The table holds calculated formation energy, volume per atom and density. It covers 10 crystals that contain selenium. The method is PBE+D3(BJ), and the program is Quantum ESPRESSO. Mean atomic masses were not calculated by the method. They are taken from the formula.

| crystal | structure | formation energy (eV/atom) | volume per atom (Å³) | density (g/cm³) | mean atomic mass (u) |
|---|---|---|---|---|---|
| GaSe | P-6m2 | -0.56 | 24.47 | 5.04 | 74 |
| In2SeS | P6_3mc | -0.53 | 27.78 | 5.09 | 85 |
| As2Se3 | P2_1/c | -0.08 | 24.06 | 5.34 | 77 |
| InSe | R3m | -0.47 | 29.19 | 5.51 | 97 |
| GaSe | NiAs type | -0.39 | 20.59 | 6.00 | 74 |
| CuSbSe2 | P2_1/m | -0.13 | 22.57 | 6.31 | 86 |
| BiSb3Se6 | R3m | -0.30 | 26.65 | 6.53 | 105 |
| BiSb5Te5Se | P3m1 | -0.13 | 30.74 | 6.91 | 128 |
| Bi3SbSe6 | R3m | -0.36 | 27.61 | 7.35 | 122 |
| HgPbSe2 | R3m | -0.15 | 31.88 | 7.37 | 141 |

Where the density is higher, the mean atomic mass is usually higher too. GaSe (NiAs type) and In2SeS are one exception to this. The density of GaSe (NiAs type) is higher (6.00 g/cm³ against 5.09 g/cm³). Its mean atomic mass is lower (74 u against 85 u). Of the two, In2SeS has heavier atoms. It is still the less dense crystal. Its atoms take up more room, at 27.78 Å³ per atom against 20.59 Å³ for GaSe (NiAs type). Density is mean atomic mass divided by volume per atom, so this explains the difference. The mean density is 6.93 g/cm³ for the 3 crystals that contain bismuth. For the remaining crystals it is 5.81 g/cm³. The density ranges from 5.04 g/cm³ for GaSe (P-6m2) to 7.37 g/cm³ for HgPbSe2.